The following table covers 7 single layers. It shows their calculated electron affinity, ionisation energy and band gap, obtained with LDA in CP2K. These results rest on structures relaxed with PBEsol, which is another method than the one used here.

```
crystal    electron affinity (eV)  ionisation energy (eV)  band gap (eV)
MgH2O2                       0.30                     4.6          4.272
MoS3                         5.57                     6.1          0.522
Sb2Se3                       4.55                     5.3          0.720
MnGeP2Se6                    4.53                     5.1          0.599
CaGeBr5Cl                    5.78                     7.5          1.672
MgGeBr5Cl                    5.83                     7.5          1.650
CrPS4                        5.02                     5.6          0.563
```

For the ionisation energy, a mean of 6.7 eV holds for the 3 crystals that contain germanium, and a mean of 5.4 eV for the others. For most crystals here, the electron affinity and the ionisation energy change in the same direction. A larger electron affinity usually comes with a higher ionisation energy.